For 17 crystals that contain oxygen, the table gives the maximum atomic spin moments as calculated with AM05 in Quantum ESPRESSO. Structural relaxation had been carried out separately, with PBEsol. Only the mean atomic mass is taken directly from the formula.

```
crystal             max. spin moment of an atom (μB)  mean atomic mass (u)
TiNbV2O8 (Pm)                                  0.895                    31
BeCo3O4 (I-42m)                                2.322                    31
CrNiO3 (R3c)                                   1.911                    32
TiTaNbVO8 (Pmm2)                               1.242                    42
CdCoO2 (P4/mmm)                                2.542                    51
MnZnO3 (R32)                                   2.257                    34
LaFe3O6 (P3m1)                                 3.598                    40
CaRuPbBiO6 (F-43m)                             1.438                    65
ZrTi2NbO8 (I-4m2)                              0.119                    34
CaMnC2O6 (R-3)                                 4.141                    22
CaIr2O6 (P-31m)                                0.380                    58
YFeO3 (R-3c)                                   2.288                    39
CaRh2O6 (P-31m)                                0.330                    38
Fe3O4 (Fd-3m)                                  3.275                    33
FeHO2 (Pmn2_1)                                 0.848                    22
VO2 (C2/m)                                     0.779                    28
CdFe2O4 (I4_1/amd)                             3.511                    41
```

Of the crystals listed, CaMnC2O6 has the largest maximum atomic spin moment, at 4.141 μB, and ZrTi2NbO8 the smallest maximum atomic spin moment, at 0.119 μB. Across these crystals, the maximum atomic spin moment gives no clear indication of the mean atomic mass. The 3 crystals that contain niobium have a mean maximum atomic spin moment of 0.752 μB, the others one of 2.116 μB.

Such calculations leave open whether each crystal here can actually be made, and a few are known only on paper.